Listed below are the outward shift of the neighbours and maximum shift of a host atom of 18 point defects in crystals that contain silicon, as calculated with Tersoff in LAMMPS 22 Jul 2025.

```
crystal  crystal structure                                                                                      defect  mean outward shift of neighbours (Å)  max. shift of a host atom (Å)
Si7Ge                P-43m                                 Ge-on-Si antisite (next to 1 Ge and 3 Si), cell of 32 atoms                                  0.03                           0.03
SiGe6                 R-3m                                                         Ge-on-Si antisite, cell of 56 atoms                                  0.03                           0.03
Si2Ge                 Imm2                                                         Si-on-Ge antisite, cell of 30 atoms                                 -0.03                           0.04
Si9Ge                  R3m                                           Ge-on-Si antisite (site 2 of 9), cell of 30 atoms                                  0.03                           0.04
Si5Ge2                  Cm                                          Ge-on-Si antisite (site 9 of 10), cell of 28 atoms                                  0.03                           0.04
Si13Ge                 R3m                                          Ge-on-Si antisite (site 7 of 13), cell of 42 atoms                                  0.03                           0.04
SiGe7                P-4m2                                                  Ge vacancy (site 3 of 4), cell of 31 atoms                                  0.10                           0.10
SiGe5               P6_3mc                                                  Ge vacancy (site 1 of 5), cell of 35 atoms                                  0.12                           0.12
Si5Ge3                Amm2                                                 Si vacancy (next to 4 Ge), cell of 31 atoms                                  0.12                           0.13
SiGe3                 P3m1                                                  Si vacancy (site 2 of 2), cell of 31 atoms                                  0.13                           0.14
SiGe2                 Imm2                                                 Ge vacancy (next to 4 Ge), cell of 29 atoms                                  0.13                           0.14
Si9Ge5                 R3m                                                  Ge vacancy (site 3 of 5), cell of 41 atoms                                  0.08                           0.14
Si7Ge5                  Cm                                                  Ge vacancy (site 2 of 5), cell of 23 atoms                                  0.12                           0.15
SiC                   Imm2                                                  Si vacancy (site 3 of 3), cell of 29 atoms                                  0.22                           0.24
Si7C                    Cm  C-on-Si antisite (site 7 of 7), −0.75% biaxial strain in the (001) plane, cell of 32 atoms                                 -0.33                           0.37
Si3C                  P3m1                                            Si-on-C antisite (site 1 of 3), cell of 36 atoms                                  0.33                           0.38
SiO2                  Imma                                                   O vacancy (site 2 of 3), cell of 35 atoms                                 -0.33                           0.55
Si3Ge2                R-3m                                                  Ge vacancy (site 2 of 2), cell of 29 atoms                                 -0.13                           0.62
```

The outward shift of the neighbours does not follow the maximum shift of a host atom in any clear way in this set. Averaged over the 14 crystals that contain germanium, the maximum shift of a host atom is 0.13 Å. For the remaining crystals the mean is 0.39 Å.